The table lists the density of states at the Fermi level and work function of 9 films with (010) faces, calculated with PBE in the unnamed code.

| crystal | crystal structure | film | DOS at the Fermi level (states/eV per atom) | work function (eV) |
|---|---|---|---|---|
| CaMgZr2Si4(010) | – | 8 Å, Mg at the surface | 0.831 | 4.09 |
| NiPtSi2(010) | Pmn2_1 | 16.2 Å | 0.438 | 4.87 |
| NiPtSiGe(010) | Pmc2_1 | 6.0 Å | 0.529 | 4.74 |
| Ni2PtRuSi2Ge2(010) | – | 12 Å, Ru at the surface | 0.482 | 4.41 |
| Fe3Co2Pt(010) | Cmmm | 11.7 Å | 0.823 | 4.62 |
| Cu5Pt(010) | C2/m | 11.8 Å | 0.351 | 4.49 |
| CaZrSi2(010) | Amm2 | 8.2 Å | 0.841 | 3.62 |
| ZrNb2(010) | Fmmm | 14.8 Å | 1.599 | 4.28 |
| Ni2PdPtSi2Ge2(010) | – | 12 Å, Pd at the surface | 0.511 | 4.29 |

- A larger work function mostly goes with a lower density of states at the Fermi level.
- NiPtSiGe(010) departs from this trend: its work function of 4.74 eV exceeds the 4.41 eV of Ni2PtRuSi2Ge2(010), yet its density of states at the Fermi level of 0.529 states/eV per atom is higher than the 0.482 states/eV per atom of Ni2PtRuSi2Ge2(010).
- Crystals that contain zirconium, 3 in number, average 1.090 states/eV per atom in density of states at the Fermi level, while the rest average 0.522 states/eV per atom.